### Results for crystals that contain nitrogen: minimum optical phonon frequency and elastic constant C11

Calculated values of minimum optical phonon frequency and elastic constant C11 follow for 12 crystals that contain nitrogen. Method: vdW-DF-C09. Program: SIESTA 5.4.2.

| crystal | structure | min. optical phonon at Γ (cm⁻¹) | C11 (GPa) |
|---|---|---|---|
| NaN3 | R-3m | 127.6 | 35 |
| InBN2 | P3m1 | 181.7 | 125 |
| MgSnN2 | P3m1 | 118.5 | 196 |
| ZnSiN2 | R3m | 159.6 | 317 |
| AlN | P-6m2 | −323.8 | 350 |
| LiZnN | half-Heusler | 397.6 | 355 |
| Ni2CN | P4/mmm | −367.7 | 403 |
| MgGeN2 | R-3m | 220.8 | 439 |
| HfNF | half-Heusler | 213.1 | 450 |
| B2PN | P-6m2 | −299.8 | 452 |
| Ti3NbN4 | Pm-3m | 203.7 | 712 |
| BN | P-6m2 | 62.8 | 947 |

At the top of the range in elastic constant C11 stands BN, with 947 GPa. At the bottom stands NaN3, with 35 GPa. The minimum optical phonon frequency and the elastic constant C11 appear unrelated across this table.

Any negative value among the phonon frequencies marks an imaginary mode, and so an unstable structure in this form.